### Calculated density and volume per atom for crystals that contain lead

The values in this table are density and volume per atom for 13 crystals that contain lead, calculated in UPET at the PET-OMat-S level. The average atomic mass is just a consequence of the composition, so it is not an output of the calculations.

| crystal | structure | density (g/cm³) | mean atomic mass (u) | volume per atom (Å³) |
|---|---|---|---|---|
| Cd2Pb | antifluorite | 7.8 | 144 | 30.7 |
| GaPb | NiAs type | 8.4 | 138 | 27.4 |
| Hg2PbSe2S | P-3m1 | 8.7 | 133 | 25.3 |
| Na2In3Pb3 | Pmmm | 7.4 | 127 | 28.3 |
| ZrCuPb | P6_3/mmc | 10.1 | 121 | 19.8 |
| Y2Pd2Pb | P4/mbm | 8.7 | 120 | 22.9 |
| Ni2RuPb | Heusler | 12.1 | 106 | 14.6 |
| CaTiBePb2 | P4/nmm | 7.1 | 102 | 23.8 |
| GePbAsN | P3m1 | 7.7 | 92 | 19.9 |
| GaCu6Pb | Pmm2 | 9.6 | 82 | 14.2 |
| Zr2Pb2N3F3 | Pmmm | 7.5 | 70 | 15.4 |
| SrNbCrPbO6 | F-43m | 6.9 | 54 | 12.9 |
| Si5SnPbC5 | Cm | 5.3 | 44 | 13.6 |

The largest volume per atom in the table belongs to Cd2Pb (30.7 Å³), and the smallest to SrNbCrPbO6 (12.9 Å³). The mean atomic mass and the volume per atom broadly move together here. A higher mean atomic mass usually means a larger volume per atom, though not in every case. The trend does not hold everywhere. ZrCuPb has a higher mean atomic mass than CaTiBePb2 (121 u vs. 102 u), and still its volume per atom (19.8 Å³) is smaller than that of CaTiBePb2 (23.8 Å³).